# Refractive index and density of crystals of two elements

Here we have 7 crystals of two elements, and for each of them the refractive index and density as calculated with PBEsol. The calculations were run in Quantum ESPRESSO.

| crystal | long-wavelength refractive index | density (g/cm³) |
|---|---|---|
| RbCl (rock salt) | 1.546 | 2.88 |
| RbCl (CsCl type) | 1.660 | 3.43 |
| RbH (rock salt) | 1.719 | 2.76 |
| GeO2 (P3_221) | 1.787 | 4.27 |
| SnO2 (I4_1/amd) | 2.050 | 6.06 |
| BN (zinc blende) | 2.137 | 3.51 |
| GeC (wurtzite) | 2.827 | 5.92 |

Of all the crystals listed, SnO2 has the highest density (6.06 g/cm³) and RbH the lowest (2.76 g/cm³). There is a tendency here: where the refractive index is higher, the density is mostly higher as well. One exception is RbH compared with RbCl (rock salt). Although the refractive index of RbH is higher, at 1.719 against 1.546, its density of 2.76 g/cm³ is lower than the 2.88 g/cm³ of RbCl (rock salt). If we separate out the 3 crystals that contain rubidium, their mean density is 3.02 g/cm³, against 4.94 g/cm³ for the rest.